**Computed distance to the site's neighbours, change in volume per atom, gap between filled and empty levels and maximum atomic spin moment for a set of point defects in crystals that contain tin**

Each row gives the distance to the site's neighbours, change in volume per atom, gap between filled and empty levels and maximum atomic spin moment of one of 7 point defects in crystals that contain tin, as calculated with r2SCAN+D3(BJ) in VASP 6.6.1.

\begin{tabular}{lrrrrrr}
\hline
crystal & crystal structure & defect & mean distance to neighbours (Å) & change in volume (\%) & gap between filled and empty levels (eV) & max. spin moment of an atom (μB) \\
\hline
SnF4 & I4/mmm & In-doped, cell of 25 atoms & 2.0806 & 2.119 & 0.0 & 0.3 \\
BaSnF4 & P4/nmm & In-doped, cell of 24 atoms & 2.1853 & -0.462 & 1.1 & 0.4 \\
Sn3Se4S2 & P-3m1 & 12.5\% P & 2.5902 & -0.362 & 0.0 & 0.3 \\
Sn4SeS7 & P3m1 & As-doped, cell of 36 atoms & 2.6593 & -0.096 & 0.4 & 0.3 \\
HfSnSe4 & P-3m1 & V-doped, cell of 36 atoms & 2.5301 & -1.636 & 0.0 & 1.3 \\
SnS2 & R-3m & Ir-doped, cell of 36 atoms & 2.3885 & -1.846 & 0.1 & 0.4 \\
Sn2SeS3 & P3m1 & As-doped, cell of 36 atoms & 2.6601 & 0.096 & 0.3 & 0.3 \\
\hline
\end{tabular}

In this table, gap between filled and empty levels and distance to the site's neighbours show no clear relation.